Calculations with PBE in SIESTA 5.4.2 give the formation energies for the 11 crystals of three elements in the table below. The mean atomic mass is fixed by the composition, so it is given here without any calculation.

```
crystal           formation energy (eV/atom)  mean atomic mass (u)
CdSn3Te4 (Pm-3m)                     −0.2991                122.37
Al2TeSe (Fmmm)                       −0.3201                 65.13
TiTaN2 (P-3m1)                       −1.4061                 64.21
ScAl3N4 (Pm-3m)                      −1.4399                 22.74
Hf3NbO8 (C2/m)                       −3.2379                 63.03
Sc4Al3N7 (C2/m)                      −1.7787                 25.63
Au6PdPt (P4/mmm)                      0.0027                185.41
InAuSn (P3m1)                        −0.0679                143.50
CdPtF6 (R-3)                         −1.8574                 52.68
NiAsSe (P2_13)                       −0.2270                 70.86
Ta2NbC3 (P-3m1)                      −0.6784                 81.81
```

In most of the table, the mean atomic mass grows with the formation energy, so that a higher formation energy tends to come with a higher mean atomic mass. ScAl3N4 and Hf3NbO8 go against this. Although ScAl3N4 has the higher formation energy of the two (−1.4399 eV/atom and −3.2379 eV/atom), its mean atomic mass of 22.74 u is lower than the 63.03 u of Hf3NbO8. The formation energy is highest for Au6PdPt, at 0.0027 eV/atom, and lowest for Hf3NbO8, at −3.2379 eV/atom.